We calculated the volume per atom, basal-plane lattice thermal conductivity at 300 K and density of 6 crystals of space group I-4 with PET-MAD-S 1.6 in UPET 0.3.1. The table gives the values. No calculation was needed for the mean atomic mass, which followed from the formula.

```
crystal,volume per atom (Å³),mean atomic mass (u),basal-plane lattice thermal conductivity at 300 K (W/(m K)),density (g/cm³)
Al2CuAgTe4,29.041,92.0,4.35,5.259
Al4GaSb5,29.434,78.6,32.69,4.437
Al2HgS4,22.783,54.7,2.64,3.986
Al4GaAs5,22.908,55.2,42.52,4.003
HgAl2Se4,26.114,81.5,2.12,5.182
Cu2ZnSnSe4,23.182,78.4,5.44,5.614
```

On the whole, the density was higher where the mean atomic mass was higher, although the tendency was not strict. Comparing HgAl2Se4 with Cu2ZnSnSe4 went against the tendency: the mean atomic mass of HgAl2Se4 was higher (81.5 u against 78.4 u), yet its density was lower (5.182 g/cm³ against 5.614 g/cm³). We traced the lower density of HgAl2Se4 to its volume per atom of 26.114 Å³, against 23.182 Å³ for Cu2ZnSnSe4. Its heavier atoms were not enough to offset this.